Below are the effective electron mass and band gap of 10 crystals that contain zinc. Each value was computed with PBEsol in GPAW with local orbitals. The structures were not relaxed with the method used here but were obtained earlier with r2SCAN.

```
crystal     structure  electron mass (mₑ)  band gap (eV)
ZnCd2Te2Se       Imm2               0.056          0.496
ZnHgS2             Cm               0.063          0.407
Zn5Te4Se           Cm               0.082          1.047
Zn2Cd2Se3S         Pm               0.084          0.814
MgZnHgS3         P3m1               0.115          0.753
Zn4SeS3          Pmm2               0.144          1.684
MgZn3SeS3          Pm               0.166          1.897
ZnS            P6_3mc               0.166          2.034
Mg2Zn2SeS3       Pmm2               0.190          2.065
Mg3ZnSeS3        Pmm2               0.212          2.473
```

The effective electron mass ranges from 0.056 mₑ for ZnCd2Te2Se to 0.212 mₑ for Mg3ZnSeS3. With some exceptions, the crystals with larger effective electron masses are also those with larger band gaps. MgZnHgS3 and Zn5Te4Se run against this tendency. Although the effective electron mass of MgZnHgS3 is larger, 0.115 mₑ as against 0.082 mₑ, its band gap (0.753 eV) is smaller than that of Zn5Te4Se (1.047 eV). The 4 crystals that contain magnesium have a mean effective electron mass of 0.171 mₑ. For the others the mean is 0.099 mₑ.